## Band gap and ionisation energy across a set of films with (100) faces

We start from 12 films with (100) faces. For each of them the table gives the band gap and ionisation energy, calculated at the PBE level with VASP 6.6.1. We did not relax the structures again, since they had already been relaxed with PBEsol.

| crystal | crystal structure | film | band gap (eV) | ionisation energy (eV) |
|---|---|---|---|---|
| Ca2ZrGeB2P2(100) | – | 8 Å, Zr at the surface | 0.26 | 3.2 |
| SrZnNF(100) | P4/nmm | 5.5 Å | 0.73 | 3.5 |
| SrCaO4(100) | I422 | 12.1 Å | 2.37 | 3.7 |
| GePbSeS(100) | Pmn2_1 | 8.0 Å | 0.90 | 4.6 |
| LiAgSe(100) | P2_1 | 12.3 Å | 1.35 | 4.9 |
| GaIn2As3(100) | I-4m2 | 4.2 Å | 1.15 | 5.0 |
| Al2GaAs3(100) | I-4m2 | 8.0 Å | 1.07 | 5.2 |
| Li2ScInO4(100) | I-4m2 | 6.4 Å | 2.60 | 5.2 |
| BaCO3(100) | C2/m | 6.7 Å | 3.86 | 5.3 |
| ZrO2(100) | P4_2/nmc | 3.6 Å | 3.56 | 6.1 |
| SiGeO4(100) | Pmn2_1 | 8.4 Å | 1.12 | 6.9 |
| SiO2(100) | rutile | 10.5 Å | 4.72 | 8.6 |

In most cases, the crystal with the higher ionisation energy also has the larger band gap. The tendency does not hold for Al2GaAs3(100) and SrCaO4(100). The ionisation energy of Al2GaAs3(100) is higher, 5.2 eV against 3.7 eV, but its band gap, 1.07 eV, is smaller than that of SrCaO4(100), 2.37 eV.

Compare Al2GaAs3(100) and BaCO3(100). The ionisation energy hardly differs (5.2 eV against 5.3 eV), while the band gap differs clearly (1.07 eV against 3.86 eV). The band gap ranges from 0.26 eV for Ca2ZrGeB2P2(100) to 4.72 eV for SiO2(100). Split the table into the 6 crystals that contain oxygen and the rest. The mean band gap is 3.04 eV in the first group and 0.91 eV in the second.